The table covers 15 sheets that contain selenium. Each row gives the minimum direct gap, mean nearest-neighbour distance and interlayer binding energy as calculated with PBE+D3(BJ) in VASP.

| crystal | form | minimum direct gap (eV) | mean nearest-neighbour distance (Å) | binding energy of the two layers (J/m²) |
|---|---|---|---|---|
| Al2SeS | parallel, Se over Al | 2.558 | 2.383 | 0.27 |
| Ga2SeS | turned 180°, S over Se | 1.905 | 2.409 | 0.20 |
| HfSeS | parallel, S over Hf | 1.535 | 2.582 | 0.35 |
| HfSe2 | turned 180°, Se over a deeper Se | 1.380 | 2.670 | 0.38 |
| InSe | parallel, Se over a hollow | 1.099 | 2.662 | 0.30 |
| SnSeS | parallel, S over Se | 1.059 | 2.640 | 0.20 |
| PtSeS | turned 180°, Se over S | 1.028 | 2.442 | 0.27 |
| MoTeSe | turned 180°, Se over Te | 0.818 | 2.599 | 0.37 |
| Bi2TeSe2 | turned 180°, Se over Te | 0.795 | 2.943 | 0.38 |
| SbAsTeSe2 | parallel, Se over Se | 0.520 | 2.771 | 0.24 |
| ScSbTe2Se | parallel, Se over Sc | 0.506 | 2.846 | 0.37 |
| Sb2Te2Se | turned 180°, Te over Sb | 0.426 | 2.949 | 0.42 |
| BiSbSe3 | parallel, Se over a deeper Se | 0.417 | 2.862 | 0.40 |
| Sb2TeSe2 | turned 180°, Se over Se | 0.417 | 2.906 | 0.40 |
| Sb2Se3 | parallel, Se over Sb | 0.404 | 2.831 | 0.35 |

There is a tendency for the mean nearest-neighbour distance to be smaller where the minimum direct gap is larger. Compare Bi2TeSe2 with Sb2Se3: at 0.795 eV against 0.404 eV, the minimum direct gap of Bi2TeSe2 is larger, while its mean nearest-neighbour distance of 2.943 Å is larger than the 2.831 Å of Sb2Se3.

The comparison of HfSe2 with PtSeS likewise goes against the trend. The minimum direct gap of HfSe2 is larger (1.380 eV vs. 1.028 eV), yet the mean nearest-neighbour distance of HfSe2 is larger (2.670 Å vs. 2.442 Å). For the 5 crystals that contain sulfur, the mean minimum direct gap comes to 1.617 eV, compared with 0.678 eV for all other entries.